The table below lists the distance to the site's neighbours and change in volume per atom of 8 point defects in crystals that contain antimony. All values were calculated with MACE-MPA-0 in MACE 0.3.16.

| crystal | crystal structure | defect | mean distance to neighbours (Å) | change in volume (%) |
|---|---|---|---|---|
| ZnSb2O4 | P4_2/mbc | Cd-doped, cell of 28 atoms | 2.2976 | 3.62 |
| CuSbS2 | Pnma | Mn-doped, cell of 32 atoms | 2.4350 | −1.79 |
| AlIn4Sb5 | Cm | Pb-doped, cell of 30 atoms | 2.9833 | 0.95 |
| In5Sb4As | R3m | 25% Te | 2.9766 | 2.95 |
| LaZnSbO | P4/nmm | N-doped, cell of 32 atoms | 2.3567 | 1.98 |
| Ti3Sb | Pm-3n | In-doped, cell of 32 atoms | 2.9175 | 0.57 |
| TlSbPF | R3m | Pb-doped, cell of 28 atoms | 2.8560 | 0.82 |
| ScNbCo2Sb2 | R3m | Ti-doped, cell of 24 atoms | 2.8130 | −1.24 |

The values of the distance to the site's neighbours span the interval between 2.2976 Å, found for Cd-doped ZnSb2O4, and 2.9833 Å, found for Pb-doped AlIn4Sb5. The values given here reveal no systematic dependence of the distance to the site's neighbours on the change in volume per atom.